Crystals that contain silver, volume per atom, effective hole mass and minimum direct gap

This table holds calculated volume per atom, effective hole mass and minimum direct gap for 13 crystals that contain silver. The method was LDA, and the program was SIESTA. The mean atomic mass column follows directly from each formula.

| crystal | structure | volume per atom (Å³) | mean atomic mass (u) | hole mass (mₑ) | minimum direct gap (eV) |
|---|---|---|---|---|---|
| CuAgBr2 | P3m1 | 24.097 | 82.81 | 0.5 | 0.68 |
| Al3AgAs2Se2 | P-4m2 | 23.268 | 62.08 | 0.3 | 1.14 |
| CuAgBi2O4 | P-6m2 | 17.500 | 81.67 | 1.5 | 1.27 |
| CuAg2PS4 | I-4 | 18.856 | 54.81 | 0.8 | 1.31 |
| AgHS | Pmc2_1 | 15.615 | 46.98 | 0.6 | 1.44 |
| TaNbAg2O6 | R3 | 11.618 | 58.56 | 1.7 | 1.47 |
| HfAg4Se2S2 | P-42_1m | 22.738 | 92.45 | 1.6 | 1.52 |
| GaAg2BiO4 | P-3m1 | 14.305 | 69.80 | 1.6 | 1.59 |
| AlAgSeS | Cc | 21.910 | 61.47 | 0.4 | 1.61 |
| TaAgO3 | R-3c | 11.614 | 67.36 | 1.7 | 1.77 |
| TaAgO3 | cubic perovskite | 12.009 | 67.36 | 1.5 | 2.08 |
| MgAgHBr2 | Pmmm | 18.964 | 58.60 | 0.8 | 2.31 |
| AgCl | rock salt | 19.380 | 71.66 | 0.6 | 3.29 |

For the 5 crystals that contain oxygen, the effective hole mass averages 1.6 mₑ. The remaining crystals average 0.7 mₑ. Where the volume per atom is larger, the effective hole mass is mostly smaller. An exception is HfAg4Se2S2. Its volume per atom, 22.738 Å³, is larger than that of AgHS, 15.615 Å³, but its effective hole mass, 1.6 mₑ, is larger than the 0.6 mₑ of AgHS.